Point defects in crystals that contain copper compared by change in volume per atom and distance to the site's neighbours

Here we compare 9 point defects in crystals that contain copper. For each one the table gives the change in volume per atom and distance to the site's neighbours. The values come from HSE06 calculations in the unnamed code.

\begin{tabular}{lrrrr}
\hline
crystal & crystal structure & defect & change in volume (\%) & mean distance to neighbours (Å) \\
\hline
Cu2ZnSnS4 & I-42m & 20\% Hf & 0.10 & 2.41 \\
Cu3AsSe4 & I-42m & Bi-doped, cell of 32 atoms & 2.26 & 2.64 \\
AlCuSe2 & I-42d & 10\% Ag & 1.24 & 2.62 \\
InCuSe2 & I-42d & 25\% Fe & 1.25 & 2.48 \\
CuPd & CsCl type & Au-doped, cell of 32 atoms & 0.38 & 2.63 \\
NiCuPd4Sn2 & Pmmm & 25\% Pt & 0.10 & 2.78 \\
CuSn2Sb3 & Cc & Ge-doped, cell of 36 atoms & -1.07 & 2.70 \\
Cu2ZnSnSe4 & I-42m & Mg-doped, cell of 40 atoms & -0.65 & 2.56 \\
Cu2GeSe3 & Imm2 & Ga-doped, cell of 30 atoms & -0.27 & 2.44 \\
\hline
\end{tabular}

At the top of the distance to the site's neighbours scale stands NiCuPd4Sn2 with 25% Pt, with 2.78 Å. At the bottom stands Cu2ZnSnS4 with 20% Hf, with 2.41 Å. In this table the distance to the site's neighbours and the change in volume per atom show no clear relation. The distance to the site's neighbours of Bi-doped Cu3AsSe4 is 2.64 Å. The distance to the site's neighbours of Au-doped CuPd is 2.63 Å, nearly the same. Yet the change in volume per atom is 2.26 % for Bi-doped Cu3AsSe4 and 0.38 % for Au-doped CuPd.